Below, the minimum direct gaps of 7 crystals that contain nitrogen are shown. These values were obtained from LDA calculations in Quantum ESPRESSO. The mean atomic mass was not calculated here. It is given by the chemical formula alone.

| crystal | structure | minimum direct gap (eV) | mean atomic mass (u) |
|---|---|---|---|
| KNO3 | Pnma | 2.794 | 20.2 |
| ScAl5N6 | R3 | 4.080 | 22.0 |
| Al5GaN6 | R3 | 3.907 | 24.1 |
| SiGeN2O | Cc | 3.906 | 28.9 |
| Al2Ga2InN5 | R3m | 2.291 | 37.8 |
| ZnGeN2 | Pna2_1 | 1.995 | 41.5 |
| Sn3N4 | Fd-3m | 0.687 | 58.9 |

Of all entries, the minimum direct gap of ScAl5N6 is largest (4.080 eV). That of Sn3N4 is smallest (0.687 eV). In most cases, a higher mean atomic mass goes with a smaller minimum direct gap. Exceptions may occur. Against this tendency, the minimum direct gap of Al5GaN6 (3.907 eV) is larger than that of KNO3 (2.794 eV), although Al5GaN6 has a higher mean atomic mass (24.1 u against 20.2 u). Averaged over the 3 crystals that contain aluminium, the minimum direct gap is 3.426 eV. Averaged over the others, it is 2.345 eV.